The table lists the mean nearest-neighbour distance, density and formation energy of 13 crystals that contain platinum, calculated with HSE06 in the unnamed plane-wave code. The mean atomic mass is not a computed result. It follows from the chemical formula.

| crystal | mean nearest-neighbour distance (Å) | density (g/cm³) | mean atomic mass (u) | formation energy (eV/atom) |
|---|---|---|---|---|
| Ca2PtO4 (Pbam) | 2.11 | 6.441 | 48.5 | -2.0399 |
| Sr2TiPtO6 (I4/m) | 2.08 | 7.142 | 51.4 | -2.4227 |
| PtSi2 (fluorite) | 2.49 | 8.785 | 83.8 | -0.5052 |
| SrGa3Pt (I4mm) | 2.67 | 7.904 | 98.4 | -0.7302 |
| Al8AgAu4Pt3 (P1) | 2.53 | 10.628 | 106.1 | -0.6574 |
| PtIrSi2 (Pmc2_1) | 2.39 | 12.725 | 110.9 | -0.9008 |
| PtSe2 (Pa-3) | 2.53 | 10.098 | 117.7 | -0.1845 |
| Pt2B (P4/mmm) | 2.32 | 17.317 | 133.7 | -0.1928 |
| Al2NiPt5 (I4/mmm) | 2.70 | 15.866 | 136.0 | -0.8552 |
| In2Pt (I4/mcm) | 2.83 | 11.465 | 141.6 | -0.5314 |
| AlPt3 (I4/mcm) | 2.60 | 17.377 | 153.1 | -0.8502 |
| NbPt2 (I4/mmm) | 2.74 | 16.663 | 161.0 | -0.8528 |
| CuPt8 (I4/mmm) | 2.71 | 20.251 | 180.5 | -0.0904 |

At the two ends of the range in density stand CuPt8, with 20.251 g/cm³, and Ca2PtO4, with 6.441 g/cm³. A higher density generally goes with a higher mean atomic mass. An exception is Pt2B. With a higher density than In2Pt (17.317 g/cm³ and 11.465 g/cm³), it has the lower mean atomic mass (133.7 u and 141.6 u). With a volume per atom of 20.505 Å³ against 12.817 Å³ for Pt2B, In2Pt is the less dense of the two. Its heavier atoms do not offset this. Density is the ratio of mean atomic mass to volume per atom.